The mean nearest-neighbour distance and density in this table rest on calculations with PET-MAD-S 1.6 in UPET and cover 13 crystals that contain zirconium. The formula of each crystal fixes its mean atomic mass, so this column is not a calculated result.

| crystal | structure | mean nearest-neighbour distance (Å) | density (g/cm³) | mean atomic mass (u) |
|---|---|---|---|---|
| ZrCuPb2 | P4/nmm | 2.8873 | 10.861 | 142 |
| Zr6ZnNi | Pm-3 | 2.7725 | 6.902 | 84 |
| ZrCu | Cmcm | 2.6512 | 7.330 | 77 |
| Zr3HfS8 | P-4m2 | 2.5156 | 4.669 | 59 |
| ZrHf3CN3 | R3m | 2.2703 | 11.775 | 85 |
| ZrHf2CN2 | Pm | 2.2664 | 11.141 | 81 |
| ZrNb2C3 | Immm | 2.2517 | 7.356 | 52 |
| Ba2ZrSnO6 | Fm-3m | 2.2507 | 6.660 | 58 |
| NaLaZr2O6 | Imm2 | 2.1473 | 5.428 | 44 |
| Ba3ZrTi2O9 | Amm2 | 2.1302 | 6.085 | 50 |
| ZrTiO4 | I4_1/a | 1.8974 | 5.236 | 34 |
| ZrSiGe2O8 | Immm | 1.8471 | 5.511 | 33 |
| ZrTeH2O6 | R-3 | 1.5580 | 5.732 | 32 |

A higher density generally goes along with a higher mean atomic mass in this table, although the trend is not strict. ZrTeH2O6 runs against this trend. Its density is higher than that of Zr3HfS8 (5.732 g/cm³ against 4.669 g/cm³), yet its mean atomic mass is lower (32 u against 59 u). The atoms of Zr3HfS8 weigh more on average than those of ZrTeH2O6, but they also occupy more space (21.00 Å³ against 9.18 Å³ per atom). This makes Zr3HfS8 the less dense crystal. The table places ZrHf3CN3 at the top in density with 11.775 g/cm³ and Zr3HfS8 at the bottom with 4.669 g/cm³.